This table contains calculated values of band gaps for 7 crystals of space group P-3m1. The calculations used LDA and were carried out in CP2K. Prior to these calculations, all structures were relaxed with PBEsol. The mean atomic mass is not a calculated result. It follows directly from the chemical formula.

```
crystal  mean atomic mass (u)  band gap (eV)
Rb2SnF6                  44.8            5.1
Cs2SnF6                  55.4            5.3
K2SnF6                   34.5            5.0
CrFeP2                   42.4            0.0
GaIn2N3                  56.9            0.2
Al2InN3                  35.1            2.3
AlCo2                    48.3            0.0
```

Going down the group in the series K2SnF6 5.0 eV, Rb2SnF6 5.1 eV, Cs2SnF6 5.3 eV, the band gap increases monotonically. Sorting the entries by mean atomic mass does not produce any recognizable order in band gap. Splitting the table into the 3 crystals that contain tin and the remainder gives mean band gaps of 5.1 eV and 0.6 eV, respectively. As is usual for LDA, the calculated band gaps are expected to be smaller than measured ones.